# Computed change in volume per atom, density of states near the Fermi level and distance to the site's neighbours of point defects in crystals that contain copper

Listed are 10 point defects in crystals that contain copper with their change in volume per atom, density of states near the Fermi level and distance to the site's neighbours, all calculated with PBEsol as implemented in VASP.

```
crystal    crystal structure                                             defect  change in volume (%)  DOS within 0.4 eV of the Fermi level (states/eV per atom)  mean distance to neighbours (Å)
Ba2CuO3                 Immm                                            6.67% N                  0.24                                                      0.203                            1.972
Cu3Se2               P-42_1m                                           12.5% Cl                  0.48                                                      0.489                            2.561
NaCu4S4                P-3m1                                             25% Cl                 11.05                                                      0.687                            2.606
AlNiCuMo                Pmmm                                           12.5% Ga                  0.00                                                      0.959                            2.635
AlNiCu2                 P2/m  12.5% Au, +3.6% biaxial strain in the (010) plane                  2.01                                                      0.451                            2.646
Al4Ni3Cu                R-3m                                           6.25% Ga                  0.05                                                      0.325                            2.660
Al3Ni2Cu                P4mm                         Mn-doped, cell of 24 atoms                  0.07                                                      0.434                            2.697
AlCu2Ag                   Pm                                           12.5% Au                  0.04                                                      0.281                            2.716
In2Cu3Ag3               Pmm2                                             25% Cd                 −0.49                                                      0.296                            2.809
SrCuSb              P6_3/mmc                                           12.5% Lu                 −2.90                                                      0.359                            3.257
```

Where the change in volume per atom is larger, the distance to the site's neighbours is mostly smaller. The tendency does not hold for Mn-doped Al3Ni2Cu and AlNiCuMo with 12.5% Ga. With a larger change in volume per atom (0.07 % against 0.00 %), Mn-doped Al3Ni2Cu still has a larger distance to the site's neighbours (2.697 Å against 2.635 Å). SrCuSb with 12.5% Lu has the largest distance to the site's neighbours in the table (3.257 Å), and Ba2CuO3 with 6.67% N has the smallest distance to the site's neighbours (1.972 Å).